For 11 crystals that contain vanadium, we calculated mean nearest-neighbour distance and degree of spin polarisation near the Fermi level with PBEsol, using VASP. The results are given in the following table.

<table>
<tr><th>crystal</th><th>mean nearest-neighbour distance (Å)</th><th>degree of spin polarisation (%)</th></tr>
<tr><td>CaVPbO4 (I4mm)</td><td>2.0565</td><td>82</td></tr>
<tr><td>SmVO3 (cubic perovskite)</td><td>2.0571</td><td>82</td></tr>
<tr><td>V3Mn3Sn2 (Amm2)</td><td>2.4302</td><td>23</td></tr>
<tr><td>V2Al3As3 (R32)</td><td>2.5432</td><td>40</td></tr>
<tr><td>VGe2Sn (P-4m2)</td><td>2.4852</td><td>79</td></tr>
<tr><td>Cs2NaVCl6 (Fm-3m)</td><td>2.6551</td><td>100</td></tr>
<tr><td>VPdPtSi (Pmc2_1)</td><td>2.5168</td><td>29</td></tr>
<tr><td>LaVBN (P4/nmm)</td><td>1.9595</td><td>31</td></tr>
<tr><td>Hf2VRu2N5 (I4/mmm)</td><td>2.0892</td><td>25</td></tr>
<tr><td>VC (WC type)</td><td>2.0940</td><td>11</td></tr>
<tr><td>TaVTe4 (P2/m)</td><td>2.7125</td><td>10</td></tr>
</table>

Among these crystals, Cs2NaVCl6 has the highest degree of spin polarisation near the Fermi level (100 %), while TaVTe4 has the lowest (10 %). The mean nearest-neighbour distance does not follow the degree of spin polarisation near the Fermi level in any evident way for this set of crystals.